## A table of band gap, shear modulus and volume per atom for crystals of four elements

The band gap, shear modulus and volume per atom in this table came from PBE calculations run in the unnamed code, one for each of the 10 crystals of four elements. The calculations said nothing about whether all of these crystals can be made. A few of them exist only on paper.

| crystal | band gap (eV) | shear modulus (GPa) | volume per atom (Å³) |
|---|---|---|---|
| LuYTa2O8 (C2) | 4.13 | 68.2 | 12.4 |
| Cs2NaMoF6 (Fm-3m) | 2.13 | 16.6 | 18.2 |
| K2Li2GeSe4 (Fddd) | 1.35 | 9.7 | 27.5 |
| KBa4Sb3O (I4/mcm) | 1.04 | 16.5 | 37.1 |
| Al2Ga2SbAs3 (Fmm2) | 0.56 | 36.7 | 25.1 |
| Al6Sb3As2P (Cm) | 0.38 | 34.0 | 26.2 |
| ZrHfCN (P3m1) | 0.00 | 141.6 | 12.4 |
| Ti2NbRu4Mo (Pmmm) | 0.00 | 90.6 | 15.0 |
| Ba2ZrNbO6 (Fm-3m) | 0.00 | 86.3 | 14.5 |
| K2OsMoO6 (P4/mmm) | 0.00 | 110.4 | 12.2 |

There was a rough trend the other way round: a larger band gap tended to come with a lower shear modulus. LuYTa2O8 and KBa4Sb3O were among the cases that broke the trend. With 4.13 eV, LuYTa2O8 had a band gap that was larger than the 1.04 eV of KBa4Sb3O, and still its shear modulus of 68.2 GPa was higher than the 16.5 GPa of KBa4Sb3O.